## Computed distance to the site's neighbours, change in volume per atom and substitution energy for a set of point defects in crystals that contain oxygen

Listed below are 9 point defects in crystals that contain oxygen together with their distance to the site's neighbours, change in volume per atom and substitution energy. Each value comes from a calculation with WC in SIESTA 5.4.2.

| crystal | crystal structure | defect | mean distance to neighbours (Å) | change in volume (%) | substitution energy (eV) |
|---|---|---|---|---|---|
| K2CaC2O6 | R-3m | Ba-doped, cell of 44 atoms | 2.7778 | -0.237 | 0.6 |
| PbO2 | P4_2/mnm | Br-doped, cell of 24 atoms | 2.7158 | 5.364 | 0.8 |
| ZnCdO2 | R3m | Cl-doped, cell of 28 atoms | 2.5235 | 3.520 | 1.2 |
| YAuO2 | P6_3/mmc | La-doped, cell of 32 atoms | 2.3897 | 2.214 | 0.7 |
| SnO2 | P4_2/mnm | In-doped, +3% biaxial strain in the (001) plane, cell of 24 atoms | 2.1619 | 0.641 | 1.9 |
| SrTiO3 | I4/mcm | Ta-doped, cell of 40 atoms | 1.9685 | 1.232 | 0.7 |
| HfTi3O8 | Cmmm | V-doped, cell of 24 atoms | 1.9303 | -0.755 | 2.4 |
| LaYNb2O8 | C2 | Mo-doped, cell of 24 atoms | 1.8853 | -0.304 | 3.2 |
| Cu2O | Pn-3m | N-doped, cell of 24 atoms | 1.7983 | -0.563 | 2.2 |

At the upper end of the substitution energy values is Mo-doped LaYNb2O8, with 3.2 eV. At the lower end is Ba-doped K2CaC2O6, with 0.6 eV. The substitution energy and the distance to the site's neighbours mostly move in opposite directions. A crystal with a higher substitution energy usually has a smaller distance to the site's neighbours. Compare Cl-doped ZnCdO2 and Ta-doped SrTiO3: the substitution energy is higher for Cl-doped ZnCdO2 (1.2 eV as opposed to 0.7 eV), yet the distance to the site's neighbours of Cl-doped ZnCdO2 is larger, at 2.5235 Å against 1.9685 Å. The defects are neutral, and their energies are given for atoms exchanged with the pure elements.